Computed density and mean nearest-neighbour distance of crystals of two elements

We compute the density and mean nearest-neighbour distance of 19 crystals of two elements with RPBE, using GPAW 26.7.0, and collect the results in the table. The mean atomic mass does not come from the calculations but follows from the formula.

<table>
<tr><th>crystal</th><th>structure</th><th>mean atomic mass (u)</th><th>density (g/cm³)</th><th>mean nearest-neighbour distance (Å)</th></tr>
<tr><td>LaPb3</td><td>Cu3Au type</td><td>190</td><td>9.926</td><td>3.56</td></tr>
<tr><td>PbSe</td><td>rock salt</td><td>143</td><td>7.649</td><td>3.14</td></tr>
<tr><td>GeTe</td><td>rock salt</td><td>100</td><td>6.000</td><td>3.03</td></tr>
<tr><td>ZrTe</td><td>WC type</td><td>109</td><td>7.387</td><td>2.94</td></tr>
<tr><td>AuW</td><td>CsCl type</td><td>190</td><td>18.367</td><td>2.82</td></tr>
<tr><td>AuW3</td><td>Fm-3m</td><td>187</td><td>18.456</td><td>2.80</td></tr>
<tr><td>Ta3Fe</td><td>Fm-3m</td><td>150</td><td>15.069</td><td>2.78</td></tr>
<tr><td>TiW</td><td>CsCl type</td><td>116</td><td>11.756</td><td>2.77</td></tr>
<tr><td>ScAs</td><td>rock salt</td><td>60</td><td>4.705</td><td>2.77</td></tr>
<tr><td>IrMo</td><td>WC type</td><td>144</td><td>15.816</td><td>2.76</td></tr>
<tr><td>NbRu</td><td>CsCl type</td><td>97</td><td>9.972</td><td>2.76</td></tr>
<tr><td>AlRu</td><td>CsCl type</td><td>64</td><td>7.689</td><td>2.62</td></tr>
<tr><td>Al2Rh</td><td>P4/mmm</td><td>52</td><td>4.988</td><td>2.57</td></tr>
<tr><td>Al2Cu</td><td>P4/mmm</td><td>39</td><td>3.874</td><td>2.54</td></tr>
<tr><td>Si7Sn</td><td>Amm2</td><td>39</td><td>2.893</td><td>2.41</td></tr>
<tr><td>NiSi</td><td>Pmmn</td><td>43</td><td>6.023</td><td>2.37</td></tr>
<tr><td>CoSi</td><td>P2_13</td><td>44</td><td>6.479</td><td>2.34</td></tr>
<tr><td>ScN</td><td>rock salt</td><td>29</td><td>4.190</td><td>2.27</td></tr>
<tr><td>Ge2B13</td><td>R-3m</td><td>19</td><td>3.323</td><td>1.82</td></tr>
</table>

Of all entries, LaPb3 has the largest mean nearest-neighbour distance, at 3.56 Å, and Ge2B13 has the smallest, at 1.82 Å. Crystals with a higher mean atomic mass mostly have a larger mean nearest-neighbour distance as well.

Ta3Fe and GeTe run against this tendency: Ta3Fe has the higher mean atomic mass of the two (150 u against 100 u), yet its mean nearest-neighbour distance, 2.78 Å, is smaller than that of GeTe, 3.03 Å. A mean atomic mass of 190 u for LaPb3 and 187 u for AuW3 puts the two close together, but the mean nearest-neighbour distance sets them apart: 3.56 Å against 2.80 Å. Volumes from RPBE tend to come out slightly larger than measured ones, which makes the densities slightly too low.